## Crystals that contain oxygen: minimum direct gap, density and volume per atom

For 15 crystals that contain oxygen, the minimum direct gap, density and volume per atom were calculated with rev-vdW-DF2, using VASP. The results are gathered in the table below. The mean atomic mass follows from the formula alone, so it is not among the calculated results. It should be kept in mind that these calculations say nothing about whether every crystal here can be made. Some are known only as calculated structures.

| crystal | structure | minimum direct gap (eV) | mean atomic mass (u) | density (g/cm³) | volume per atom (Å³) |
|---|---|---|---|---|---|
| In3Ag5O4 | Cm | 0.489 | 78.98 | 6.81 | 19.26 |
| Pb3SeO6 | Cmcm | 1.770 | 79.66 | 6.83 | 19.37 |
| MgSn7O8 | R3m | 1.041 | 61.45 | 5.56 | 18.36 |
| CdPbO2 | C2/m | 1.553 | 87.90 | 9.03 | 16.17 |
| Sc2BiBrO4 | P4/mmm | 2.400 | 55.35 | 5.01 | 18.34 |
| W3MoO8 | Imm2 | 1.327 | 64.62 | 9.27 | 11.58 |
| NbPb2BiO6 | Pmm2 | 1.630 | 81.23 | 7.94 | 16.98 |
| ZrZnGe2O5 | P3m1 | 0.332 | 42.43 | 4.65 | 15.15 |
| MgPbO2 | Amm2 | 1.280 | 65.88 | 7.59 | 14.41 |
| WO3 | P6/mmm | 1.247 | 57.96 | 6.31 | 15.26 |
| MgHfGe2O5 | P3m1 | 1.000 | 47.56 | 5.20 | 15.18 |
| SnPb3O4 | P4mm | 1.854 | 100.54 | 8.41 | 19.85 |
| BaCdTeO | Cmcm | 0.791 | 98.33 | 6.34 | 25.77 |
| SnO | P4/nmm | 2.042 | 67.35 | 6.24 | 17.91 |
| ZnPb2O3 | P4/nmm | 1.147 | 87.96 | 7.72 | 18.92 |

If we compare the mean atomic mass with the volume per atom, we see a general tendency for a higher mean atomic mass to come with a larger volume per atom. CdPbO2 and MgSn7O8 are one example that goes against this tendency. CdPbO2 has the higher mean atomic mass (87.90 u against 61.45 u), but its volume per atom is smaller: 16.17 Å³ against 18.36 Å³. Among the crystals in the table, BaCdTeO has the largest volume per atom (25.77 Å³), and W3MoO8 has the smallest volume per atom (11.58 Å³).